**Crystals that contain oxygen: mean nearest-neighbour distance and band gap**

We ran PBEsol calculations in VASP for 8 crystals that contain oxygen. The table shows the resulting mean nearest-neighbour distance and band gap.

```
crystal,structure,mean nearest-neighbour distance (Å),band gap (eV)
Sc4ZrHfO10,Amm2,2.0358,4.493
RbHf2GaO6,P4/mmm,2.0635,1.649
ZrSi3O8,C2,1.6494,5.252
Sc3Si2N3O4,I-4m2,1.9111,1.421
ZrTaPb2O6,Fm-3m,2.1890,0.000
Ca2MgOsO6,Fm-3m,2.0761,0.000
Ta2O5,Cm,1.9404,3.066
Ba2In2O5,Pmm2,2.1985,0.464
```

For the 3 crystals that contain zirconium, the band gap averages 3.248 eV. The remaining crystals average 1.320 eV. In most cases, the crystal with the larger mean nearest-neighbour distance has the smaller band gap. Sc4ZrHfO10 is an exception. Its mean nearest-neighbour distance is larger than that of Sc3Si2N3O4 (2.0358 Å against 1.9111 Å), but its band gap is larger (4.493 eV against 1.421 eV).